Table of mean nearest-neighbour distance and elastic constant C44: crystals that contain copper

Values: mean nearest-neighbour distance and elastic constant C44 of 10 crystals that contain copper, obtained from PBEsol calculations run in the unnamed plane-wave code.

| crystal | structure | mean nearest-neighbour distance (Å) | C44 (GPa) |
|---|---|---|---|
| CoCuRhMo | I-4m2 | 2.57 | 131.57 |
| MgCu2GeTe4 | I-42m | 2.59 | 25.98 |
| NbCuRhRu | P4mm | 2.61 | 95.97 |
| ThAl8Cu4 | I4/mmm | 2.63 | 54.04 |
| Ti2CuRh | P4/mmm | 2.63 | 59.70 |
| Cu2AgRu | I-4m2 | 2.65 | 78.81 |
| ZrTiCu | P4/nmm | 2.68 | 47.77 |
| Ti2AlCu | P4/mmm | 2.70 | 106.42 |
| In3Cu2 | P-3m1 | 2.71 | 9.36 |
| Ta2CuRu | I4/mmm | 2.75 | 111.36 |

Here elastic constant C44 and mean nearest-neighbour distance vary without a clear connection. The largest mean nearest-neighbour distance belongs to Ta2CuRu (2.75 Å), the smallest to CoCuRhMo (2.57 Å).